### Effective electron mass and mean nearest-neighbour distance for a set of crystals of space group P3m1 that contain sulfur

The values in the table below are the effective electron mass and mean nearest-neighbour distance of 11 crystals of space group P3m1 that contain sulfur, calculated with LDA using Quantum ESPRESSO.

| crystal | electron mass (mₑ) | mean nearest-neighbour distance (Å) |
|---|---|---|
| Zn4SeS3 | 0.150 | 2.3034 |
| ZnCdSeS | 0.088 | 2.4094 |
| Cd8SeS7 | 0.092 | 2.5031 |
| Zn2CdS3 | 0.146 | 2.3215 |
| MgZn2S3 | 0.186 | 2.3100 |
| Zn2HgS3 | 0.094 | 2.3221 |
| HfSeS | 0.455 | 2.5513 |
| Zn8SeS7 | 0.160 | 2.2979 |
| Cd6SeS5 | 0.088 | 2.5059 |
| ZnHgS2 | 0.055 | 2.3478 |
| MgZnSeS | 0.170 | 2.3724 |

In this set of crystals, knowing the effective electron mass tells you little about the mean nearest-neighbour distance. HfSeS comes out with the largest mean nearest-neighbour distance in the table (2.5513 Å), and Zn8SeS7 with the smallest mean nearest-neighbour distance (2.2979 Å).